**Computed density of states near the Fermi level and net spin moment per atom of selected crystals of space group P4/mmm**

Table contents: density of states near the Fermi level and net spin moment per atom of 9 crystals of space group P4/mmm, from r2SCAN calculations performed with the unnamed plane-wave code.

```
crystal    DOS within 0.2 eV of the Fermi level (states/eV per atom)  net moment per atom (μB)
Sr2TiRuO6                                                       0.13                      0.20
Ba2TiRuO6                                                       0.14                      0.20
Co5Si3Ge2                                                       0.29                      0.42
Ca2TiRuO6                                                       0.13                      0.20
ZrVN2                                                           0.41                      0.54
Mn4Co3Ni                                                        0.63                      2.14
La2NiSiO6                                                       0.04                      0.20
Sr2ZrRuO6                                                       0.20                      0.21
TaFePb2O6                                                       0.08                      0.49
```

In most cases the density of states near the Fermi level is higher where the net spin moment per atom is larger. Compared with Ba2TiRuO6, TaFePb2O6 has a larger net spin moment per atom (0.49 μB against 0.20 μB), while its density of states near the Fermi level is lower (0.08 states/eV per atom against 0.14 states/eV per atom). For the subset of 6 crystals that contain oxygen, the mean net spin moment per atom is 0.25 μB. For the remaining crystals it is 1.03 μB.